## Calculated change in volume per atom, density of states near the Fermi level and distance to the site's neighbours of point defects in crystals that contain niobium

Calculations with r2SCAN in VASP 6.6.1 gave the change in volume per atom, density of states near the Fermi level and distance to the site's neighbours of 10 point defects in crystals that contain niobium. The table shows the results.

```
crystal    crystal structure                                           defect  change in volume (%)  DOS within 0.4 eV of the Fermi level (states/eV per atom)  mean distance to neighbours (Å)
Nb2Co3Ru3              P-4m2                                         8.33% Au                  0.68                                                      0.936                           2.7193
TiNb2Mo5                  Cm  20% Ta, −2.4% biaxial strain in the (001) plane                  1.62                                                      0.756                           2.9486
NbN                NiAs type                                            25% F                  8.15                                                      0.518                           2.5387
TaNbC2                 P-3m1                                            25% O                 -0.70                                                      0.490                           2.1758
Ti5NbN6                P-3m1                       Zr-doped, cell of 48 atoms                  0.58                                                      0.412                           2.2297
Ta3Nb3Ga4               Amm2                                           25% Sn                  4.55                                                      0.349                           2.7966
ZrNbCN                   R3m                                          14.3% S                  3.48                                                      0.324                           2.4858
ZrHf4NbN6               P3m1                                           25% Pb                 13.57                                                      0.276                           3.1029
Nb4N5                   I4/m                                             5% P                  2.88                                                      0.263                           2.3182
Nb4InC3             P6_3/mmc                                         12.5% Zr                  1.31                                                      0.254                           2.3252
```

In most cases, a larger change in volume per atom comes with a larger distance to the site's neighbours. NbN with 25% F and TiNb2Mo5 with 20% Ta break the pattern. The change in volume per atom is 8.15 % for NbN with 25% F and 1.62 % for TiNb2Mo5 with 20% Ta. The distance to the site's neighbours is 2.5387 Å for NbN with 25% F and 2.9486 Å for TiNb2Mo5 with 20% Ta, so that of NbN with 25% F is smaller.